Below are elastic constant C11, volume per atom and minimum optical phonon frequency of 10 crystals of space group P4/mmm. None of the values is measured. They were computed in UPET with PET-MAD-S 1.6.

| crystal | C11 (GPa) | volume per atom (Å³) | min. optical phonon at Γ (cm⁻¹) |
|---|---|---|---|
| TaWGe4 | 268 | 15.50 | 119 |
| Li4Cd2CS2 | 97 | 15.59 | -81 |
| InPt6As | 219 | 15.80 | -124 |
| NbPtMo2 | 211 | 16.04 | 80 |
| TaAl | 266 | 16.46 | 221 |
| K2CuBiF6 | 130 | 17.86 | -76 |
| LiLa2MgAg4 | 30 | 23.49 | -47 |
| CaLiMg2 | 36 | 25.91 | 143 |
| RbBr2F | 30 | 29.94 | 59 |
| Rb4Cd2CS2 | 32 | 30.06 | -60 |

Compare Li4Cd2CS2 and InPt6As. Their volumes per atom are 15.59 Å³ and 15.80 Å³, nearly equal. Their elastic constants C11 are 97 GPa and 219 GPa, clearly apart. The volume per atom and the elastic constant C11 tend to move in opposite directions. Crystals with a larger volume per atom mostly have a lower elastic constant C11. The trend fails for TaAl and Li4Cd2CS2. By volume per atom, TaAl is ahead: 16.46 Å³ against 15.59 Å³. By elastic constant C11, the result is higher for TaAl: 266 GPa against 97 GPa. Of the crystals listed, 3 contain lithium. On average, their elastic constant C11 is 54 GPa. For the others it is 165 GPa. A negative frequency in this table stands for an imaginary frequency. An imaginary frequency means the structure is not stable in this form.